## A look at density, lattice parameter a and formation energy in crystals of space group Pmmn that contain aluminium

Calculations with PBEsol, run in GPAW 26.7.0, supplied the density, lattice parameter a and formation energy of the 6 crystals of space group Pmmn that contain aluminium collected in the table below. Unlike the other columns, the mean atomic mass needs no calculation of this kind, since it comes straight from the formula.

```
crystal    density (g/cm³)  mean atomic mass (u)  a (Å)  formation energy (eV/atom)
ScAlN2                 4.2                  25.0   3.01                       -1.63
AlCu3                  7.5                  54.4   4.19                       -0.20
TiAl2                  3.5                  33.9   3.09                       -0.20
Li2Al3Ag3              5.5                  52.3   4.02                       -0.16
Al4CuIr                6.2                  60.6   4.08                       -0.41
YAlN2                  5.2                  36.0   3.11                       -1.39
```

In most cases, the crystals with the larger lattice parameter a are also the ones with the higher mean atomic mass. The trend does not always hold. AlCu3 has a larger lattice parameter a than Al4CuIr (4.19 Å against 4.08 Å), yet its mean atomic mass is lower: 54.4 u compared with 60.6 u.